I used SIESTA with WC to calculate the ionisation energy and band gap for 14 films that contain tin. The table gives the values I obtained. Before these calculations, I had relaxed the crystal structures with PBEsol.

| crystal | crystal structure | film | ionisation energy (eV) | band gap (eV) |
|---|---|---|---|---|
| SnPb2TeSe2(100) | Immm | 8.7 Å | 4.1 | 0.33 |
| SnPb4TeSe4(11-20) | R3m | 6.5 Å | 4.5 | 0.45 |
| Ge3Sn(110) | C2/m | 11.9 Å, H-capped | 4.3 | 0.47 |
| Ge5Sn(010) | Imm2 | 6.2 Å, H-capped | 4.3 | 0.71 |
| SnGeSiC(11-20) | R3m | 3.7 Å | 4.8 | 0.82 |
| Ge2Sn(11-20) | P3m1 | 8.5 Å, H-capped | 4.4 | 0.83 |
| CdSnTe2(11-20) | R-3m | 4.4 Å | 4.9 | 0.83 |
| GeSn2Te2Se(11-20) | P3m1 | 4.3 Å | 4.7 | 0.88 |
| Si4GeSn(010) | Cm | 6.0 Å, H-capped | 4.8 | 1.43 |
| Si2Ge3Sn(11-20) | P3m1 | 6.1 Å, H-capped | 4.7 | 1.53 |
| CdSnP2(11-20) | P3m1 | 4.1 Å | 5.5 | 1.54 |
| Si3Sn(11-20) | R3m | 4.0 Å, H-capped | 5.0 | 2.02 |
| SnC(110) | zinc blende | 5.3 Å, H-capped | 4.6 | 2.29 |
| SiGe2Sn(11-20) | P3m1 | 4.1 Å, H-capped | 5.3 | 2.62 |

I found the highest ionisation energy for CdSnP2(11-20), at 5.5 eV, while the lowest belongs to SnPb2TeSe2(100), at 4.1 eV. When I compared the band gap with the ionisation energy, a larger band gap was most of the time linked to a higher ionisation energy.

I noticed at least one case that does not fit. With 2.29 eV, the band gap of SnC(110) is larger than the 0.83 eV of CdSnTe2(11-20), but the ionisation energy of SnC(110) is lower, at 4.6 eV against 4.9 eV. For the 3 crystals that contain selenium, I got a mean ionisation energy of 4.4 eV, compared with 4.8 eV for all other crystals in the table.